**Calculated change in volume per atom and distance to the site's neighbours of point defects in crystals that contain tin**

Calculated values of change in volume per atom and distance to the site's neighbours follow for 10 point defects in crystals that contain tin. Method: MACE-MPA-0. Program: MACE 0.3.16.

```
crystal    crystal structure                                                             defect  change in volume (%)  mean distance to neighbours (Å)
Sn3Te2Se               P-3m1                                         Cl-doped, cell of 24 atoms                   1.2                             3.14
SnAs               rock salt                                                            3.7% Sb                   0.9                             2.99
Nb3Sn                  Pm-3n                                                           12.5% As                  −1.2                             2.92
AgPd2Sn               P4/mmm                                         Au-doped, cell of 32 atoms                   0.6                             2.90
Si3Sn                    R3m  P-doped, +3% biaxial strain in the (0001) plane, cell of 28 atoms                  −0.3                             2.53
Ge7Sn                   Amm2                                         Al-doped, cell of 32 atoms                  −1.2                             2.47
Sn3N4                 P6_3/m                                                            12.5% C                   1.7                             2.10
Si3Sn3N8                 P-6                                          O-doped, cell of 28 atoms                   1.0                             1.81
Si2GeSnC2               Imm2                                          B-doped, cell of 30 atoms                  −2.2                             1.61
MgSnB2O6                 R-3                                                             25% Si                   4.9                             1.60
```

Knowing the distance to the site's neighbours of a crystal in this table says little about its change in volume per atom.